### Table of product of resistivity and mean free path, volume per atom and basal-plane Drude plasma energy for crystals of space group P4mm

Each row of the table is one of 8 crystals of space group P4mm. The columns hold product of resistivity and mean free path, volume per atom and basal-plane Drude plasma energy. These were obtained from calculations with PBEsol in VASP 6.6.1.

| crystal | resistivity × mean free path (×10⁻¹⁶ Ω m²) | volume per atom (Å³) | basal-plane Drude plasma energy (eV) |
|---|---|---|---|
| CoCu2Mo | 10.151 | 12.060 | 5.513 |
| Al3CoNiRu | 15.461 | 12.123 | 4.379 |
| CoCu2Pt | 9.857 | 12.158 | 5.664 |
| TiAlNiCu | 8.525 | 12.890 | 5.427 |
| TiAlNiIr | 8.795 | 13.283 | 4.445 |
| TiAlCoPt | 10.160 | 13.546 | 4.666 |
| TaAlCoRu | 13.424 | 13.628 | 4.316 |
| Mo2Si3Ge | 54.243 | 13.675 | 2.131 |

The volume per atom and the basal-plane Drude plasma energy mostly move in opposite directions. Where the volume per atom is larger, the basal-plane Drude plasma energy is usually lower. TiAlNiCu and Al3CoNiRu are an example of an exception. Although the volume per atom of TiAlNiCu is larger, at 12.890 Å³ against 12.123 Å³, its basal-plane Drude plasma energy is higher, at 5.427 eV against 4.379 eV. For TaAlCoRu the volume per atom is 13.628 Å³, and for Mo2Si3Ge it is 13.675 Å³. These are close. The basal-plane Drude plasma energy is 4.316 eV and 2.131 eV, which is a clear difference. Of all crystals in the table, Mo2Si3Ge has the largest volume per atom, with 13.675 Å³. CoCu2Mo has the smallest, with 12.060 Å³. The mean volume per atom is 12.369 Å³ for the 3 crystals that contain copper and 13.251 Å³ for all others.